This table covers 11 crystals of space group P4/mmm. Its columns hold the minimum direct gap, lattice parameter a and density, which we obtain from SCAN calculations in GPAW.

```
crystal  minimum direct gap (eV)  a (Å)  density (g/cm³)
Cs2HBr                      3.90  4.086             4.17
Pb2SeS                      0.44  4.283             7.86
GaAlN2                      2.66  2.929             5.82
Cs2IBr                      4.51  4.448             4.45
Ca2SeS                      2.66  4.113             3.23
Ba2SeS                      2.39  4.629             4.56
TaPbNO2                     0.87  4.004            10.89
Cs2BrCl                     5.38  4.212             4.23
BaTaNO2                     0.63  4.101             8.78
RbN3                        4.26  3.697             2.78
Sr2SeS                      2.78  4.352             4.08
```

The minimum direct gap ranges from 0.44 eV for Pb2SeS to 5.38 eV for Cs2BrCl. The minimum direct gap and the density mostly move in opposite directions in this table.

The tendency fails for Cs2IBr against Ca2SeS: the minimum direct gap of Cs2IBr is larger (4.51 eV versus 2.66 eV), and still its density is higher (4.45 g/cm³ versus 3.23 g/cm³). The trend fails for TaPbNO2 and Pb2SeS too. Here TaPbNO2 carries the larger minimum direct gap (0.87 eV against 0.44 eV), while the density of TaPbNO2, 10.89 g/cm³, is higher than the 7.86 g/cm³ of Pb2SeS.